# Calculated mean nearest-neighbour distance and density of crystals of four elements

In the table that follows, 12 crystals of four elements are listed together with their mean nearest-neighbour distance and density, as calculated with PBEsol in the unnamed plane-wave code. The column of mean atomic masses is derived from the formulae and does not depend on the calculations.

```
crystal       structure  mean atomic mass (u)  mean nearest-neighbour distance (Å)  density (g/cm³)
Mn2Fe3Ni4Pt3         Pm                 91.45                                 2.53           12.435
InCu2Au2Sn3        P3m1                124.00                                 2.66           10.231
V2CrWN2            P4mm                 60.96                                 2.00            9.953
La3AgAu3Sn4          Cm                144.58                                 2.88            9.908
Ba2CaPb3O9        P-3m1                 72.02                                 2.28            7.766
TiV2MoN4           P3m1                 37.72                                 2.07            6.948
La2AlInO6           R-3                 51.56                                 2.03            6.946
Sr2CdWO6          Fm-3m                 56.75                                 2.13            6.837
YSc2In3N6          P4mm                 50.61                                 2.26            6.753
BaHfTi2O7          Imma                 47.60                                 2.01            6.514
SrTiGeO5         P2_1/c                 36.01                                 1.86            4.707
K2Na4MnCl8       I4/mmm                 33.91                                 2.73            2.143
```

The density tends to be higher where the mean atomic mass is higher. An exception is provided by La3AgAu3Sn4 and Mn2Fe3Ni4Pt3. The mean atomic mass is higher for La3AgAu3Sn4, at 144.58 u compared with 91.45 u, yet the density of La3AgAu3Sn4 is lower, at 9.908 g/cm³ compared with 12.435 g/cm³. The lower density of La3AgAu3Sn4, whose atoms are the heavier, is explained by the volume per atom. For La3AgAu3Sn4 it amounts to 24.23 Å³, whereas for Mn2Fe3Ni4Pt3 it is 12.21 Å³. Sr2CdWO6 and TiV2MoN4 constitute a further case in which the tendency is not obeyed. Despite the higher mean atomic mass of Sr2CdWO6 (56.75 u, as against 37.72 u), the density calculated for Sr2CdWO6, 6.837 g/cm³, is lower than the 6.948 g/cm³ of TiV2MoN4. Of all entries, the density of Mn2Fe3Ni4Pt3 is the highest, with 12.435 g/cm³. The density of K2Na4MnCl8 is the lowest, with 2.143 g/cm³.